# Volume per atom and density: values for crystals of two elements

Calculations with AM05 in SIESTA 5.4.2 supplied the volume per atom and density shown below for 14 crystals of two elements. The mean atomic mass requires no calculation beyond the formula itself.

```
crystal  structure  volume per atom (Å³)  mean atomic mass (u)  density (g/cm³)
AgBi2         R-3m                 26.32                175.28            11.06
CdAu          Pmma                 18.36                154.69            13.99
AuPd          R-3m                 15.78                151.69            15.96
ScAu     CsCl type                 18.84                120.96            10.66
Au2O3         Fdd2                 13.11                 88.39            11.19
LuF3     ReO3 type                 19.56                 57.99             4.92
Fe2Ni       I4/mmm                 10.82                 56.79             8.71
NbSi2         Fddd                 14.32                 49.69             5.76
Ni2Si        P-62m                 10.54                 48.49             7.64
Si2Ge         Fddd                 15.76                 42.93             4.52
SrF2      fluorite                 16.31                 41.87             4.26
NiS2          Pa-3                 14.07                 40.94             4.83
YF3      ReO3 type                 20.57                 36.48             2.94
LiAl         Fd-3m                 15.84                 16.96             1.78
```

The volume per atom is largest for AgBi2 and smallest for Ni2Si, the two values being 26.32 Å³ and 10.54 Å³. The values give no sign of a systematic link between the volume per atom and the mean atomic mass. Among the entries, 3 crystals contain nickel. Their mean volume per atom is 11.81 Å³, while that of the others is 17.71 Å³.